Calculations with MACE-MPA-0 in MACE 0.3.16 gave the maximum shift of a host atom and outward shift of the neighbours of the 11 antimony vacancies in this table.

| crystal | crystal structure | defect | max. shift of a host atom (Å) | mean outward shift of neighbours (Å) |
|---|---|---|---|---|
| BSb | – | Sb vacancy, sheet, cell of 31 atoms | 2.8 | −1.144 |
| Al2SbAs | P-4m2 | Sb vacancy, cell of 31 atoms | 0.6 | −0.535 |
| SrHfCu2Sb4 | P4mm | Sb vacancy (site 2 of 3), cell of 31 atoms | 0.5 | −0.509 |
| AlGa2SbP2 | P3m1 | Sb vacancy, cell of 23 atoms | 0.6 | −0.370 |
| AlGaSbAs | Pm | Sb vacancy (site 2 of 2), cell of 31 atoms | 0.9 | −0.360 |
| GeBiSbTe4 | – | Sb vacancy, sheet, cell of 27 atoms | 0.5 | −0.066 |
| SnBiSbTe4 | – | Sb vacancy, sheet, cell of 27 atoms | 0.2 | 0.008 |
| PtSb2 | Pa-3 | Sb vacancy, cell of 23 atoms | 0.1 | 0.067 |
| GeSb2Te3S | – | Sb vacancy (site 2 of 2), sheet, cell of 27 atoms | 0.3 | 0.071 |
| Sb2Te3 | Immm | Sb vacancy (site 2 of 2), cell of 29 atoms | 0.2 | 0.076 |
| EuOs4Sb12 | Im-3 | Sb vacancy, cell of 33 atoms | 0.5 | 0.220 |

Crystals with a larger outward shift of the neighbours mostly have a smaller maximum shift of a host atom. An exception: the Sb vacancy in EuOs4Sb12 has a larger outward shift of the neighbours than the Sb vacancy in SnBiSbTe4 (0.220 Å against 0.008 Å), and still its maximum shift of a host atom of 0.5 Å is larger than that of the Sb vacancy in SnBiSbTe4, 0.2 Å.